Change in volume per atom and substitution energy for a set of point defects in crystals that contain carbon

The following table summarises the change in volume per atom and substitution energy of 9 point defects in crystals that contain carbon, each calculated with r2SCAN as implemented in VASP.

```
crystal,crystal structure,defect,change in volume (%),substitution energy (eV)
SnC,zinc blende,"Ga-doped, cell of 32 atoms",-1.4,0.110
HfTa2C3,I4/mmm,"Mo-doped, cell of 30 atoms",-1.1,2.422
TaNbC,P3m1,"W-doped, cell of 27 atoms",-0.8,0.778
Ge4SnC,P3m1,"In-doped, cell of 24 atoms",-0.7,-0.169
ZrNb2CN2,Immm,"Hf-doped, cell of 30 atoms",-0.3,-0.144
ZrHf3C2N2,I4/mmm,"O-doped, cell of 32 atoms",0.1,-1.538
Hf4CN2,I-4m2,"B-doped, cell of 35 atoms",1.2,2.680
Nb2Cr2CN,P4mm,"Zr-doped, cell of 24 atoms",1.3,-0.207
GeSiC2,P-4m2,"In-doped, cell of 32 atoms",2.2,2.763
```

The highest substitution energy in the table belongs to In-doped GeSiC2, with 2.763 eV, and the lowest substitution energy to O-doped ZrHf3C2N2, with -1.538 eV. The substitution energy does not follow the change in volume per atom in any obvious way here.

The energies listed are for neutral defects, where atoms are exchanged with the pure elements.